## Computed net spin moment per atom and density of states near the Fermi level of crystals of space group P3m1

Calculations with PBE, performed in Quantum ESPRESSO 7.5, yield the net spin moment per atom and density of states near the Fermi level of the 7 crystals of space group P3m1 listed below. The crystal structures had previously been relaxed with PBEsol.

| crystal | net moment per atom (μB) | DOS within 0.2 eV of the Fermi level (states/eV per atom) |
|---|---|---|
| InCoAu2 | 0.4 | 0.865 |
| CoNiPd | 0.9 | 1.177 |
| VMnAsP | 0.4 | 0.691 |
| Mn3Cu3BiSb2 | 1.4 | 0.504 |
| Mn2NCl | 0.7 | 0.802 |
| Co2RhMo | 0.8 | 1.122 |
| AlCo | 0.6 | 0.886 |

No systematic dependence of the density of states near the Fermi level on the net spin moment per atom can be discerned among the crystals listed.